We calculated the lattice parameter c and mean nearest-neighbour distance of 8 crystals of the WC type with r2SCAN+rVV10, using the unnamed plane-wave code, and collected the results in the table below.

| crystal | c (Å) | mean nearest-neighbour distance (Å) |
|---|---|---|
| AlRh | 3.828 | 2.5388 |
| AuPt | 4.796 | 2.7884 |
| NbN | 2.873 | 2.2267 |
| CoRh | 4.155 | 2.5734 |
| ZrC | 2.929 | 2.3866 |
| AlN | 2.558 | 2.0662 |
| CuRh | 4.247 | 2.6120 |
| SnC | 3.017 | 2.4325 |

Here the lattice parameter c and the mean nearest-neighbour distance put the crystals in the same order, entry for entry. The mean nearest-neighbour distance is largest for AuPt (2.7884 Å) and smallest for AlN (2.0662 Å).